The calculations used PBEsol as implemented in CP2K. They were carried out for 7 films that contain fluorine. The table gives the resulting ionisation energy, band gap and electron affinity. The calculations used structures relaxed earlier with r2SCAN.

| crystal | crystal structure | film | ionisation energy (eV) | band gap (eV) | electron affinity (eV) |
|---|---|---|---|---|---|
| SrF2(111) | fluorite | 13.2 Å | 7.810 | 6.5 | 1.32 |
| BaClF(100) | P4/nmm | 10.9 Å | 6.053 | 5.0 | 1.08 |
| CsKF2(110) | P4/mmm | 11.4 Å | 5.231 | 4.6 | 0.61 |
| RbSrCO3F(11-20) | P-6m2 | 7.9 Å | 5.164 | 3.5 | 1.67 |
| Ca2SF2(10-11) | P-3m1 | 9.0 Å | 2.277 | 1.2 | 1.04 |
| BaCdAsF(100) | P4/nmm | 4.4 Å | 3.666 | 0.8 | 2.86 |
| BaCdSbF(100) | P4/nmm | 6.8 Å | 3.174 | 0.4 | 2.77 |

Where the ionisation energy is higher, the band gap is mostly larger too. Compare BaCdAsF(100) with Ca2SF2(10-11). BaCdAsF(100) has the higher ionisation energy of the two, 3.666 eV against 2.277 eV. Its band gap is still smaller, 0.8 eV against 1.2 eV. This pair is an exception.